**Table of elastic constant C13 and Young's modulus for crystals of two elements**

MACE was used to calculate the elastic constant C13 and Young's modulus of 16 crystals of two elements with MACE-MPA-0, and the results were entered in the table. The mean atomic mass listed for each crystal followed from its formula and was not computed.

\begin{tabular}{lrrr}
\hline
crystal & mean atomic mass (u) & C13 (GPa) & Young's modulus (GPa) \\
\hline
TiN (NiAs type) & 30.9 & 98.31 & 442.73 \\
Pt3Re (I4/mmm) & 192.9 & 262.15 & 349.61 \\
Ti2N (rutile) & 36.6 & 128.50 & 288.58 \\
Co3Ni (P4/mmm) & 58.9 & 161.65 & 279.22 \\
NbIr (P4/mmm) & 142.6 & 166.94 & 273.92 \\
ZrO2 (P4\_2/mnm) & 41.1 & 144.70 & 225.41 \\
Fe2Ni3 (I4/mmm) & 57.6 & 146.67 & 214.96 \\
Cu7Mo6 (R-3m) & 78.5 & 178.69 & 214.33 \\
Al2Rh (P4/mmm) & 52.3 & 64.41 & 174.25 \\
Ga4C3 (R-3m) & 45.0 & 89.89 & 162.55 \\
InPd5 (P-62m) & 107.8 & 97.48 & 118.36 \\
Si9C (I-4m2) & 26.5 & 78.10 & 115.15 \\
SrSi2 (P6/mmm) & 47.9 & 27.40 & 45.98 \\
NaC (I4\_1/acd) & 17.5 & 37.90 & 38.89 \\
GeS2 (I-42d) & 45.6 & 20.11 & 36.06 \\
In3Au2 (P-3m1) & 147.7 & 38.84 & 19.85 \\
\hline
\end{tabular}

The crystals with the higher elastic constant C13 generally also had the higher Young's modulus. An exception was Cu7Mo6: its elastic constant C13 of 178.69 GPa was higher than the 98.31 GPa of TiN, yet its Young's modulus, 214.33 GPa, was lower than that of TiN, 442.73 GPa. No crystal in the table exceeded Pt3Re in elastic constant C13, which came to 262.15 GPa, and none fell below GeS2, at 20.11 GPa. TiN and InPd5 had nearly the same elastic constant C13, 98.31 GPa and 97.48 GPa, but clearly different values of Young's modulus, 442.73 GPa and 118.36 GPa.